Below are minimum optical phonon frequency and band gap of 10 crystals of three elements. All values were calculated in Quantum ESPRESSO with PBEsol.

```
crystal                   min. optical phonon at Γ (cm⁻¹)  band gap (eV)
LiInC (half-Heusler)                                382.1           0.16
Li2SiN2 (I4/mmm)                                    217.7           0.73
Sc3AlC (Pm-3m)                                      186.6           0.00
YAl2Si2 (P-3m1)                                     151.0           0.00
KMgF3 (cubic perovskite)                            143.7           7.12
TaSiAs (P4/nmm)                                      93.6           0.00
GaCuS2 (I-42d)                                       82.9           0.81
Al2SbAs (P-4m2)                                      74.5           0.64
AlInO2 (P6_3/mmc)                                    46.6           0.00
PbCO3 (Pnma)                                         28.9           3.25
```

These entries show no clear dependence of the minimum optical phonon frequency on the band gap. Of all entries, LiInC has the highest minimum optical phonon frequency and PbCO3 the lowest minimum optical phonon frequency, at 382.1 cm⁻¹ and 28.9 cm⁻¹.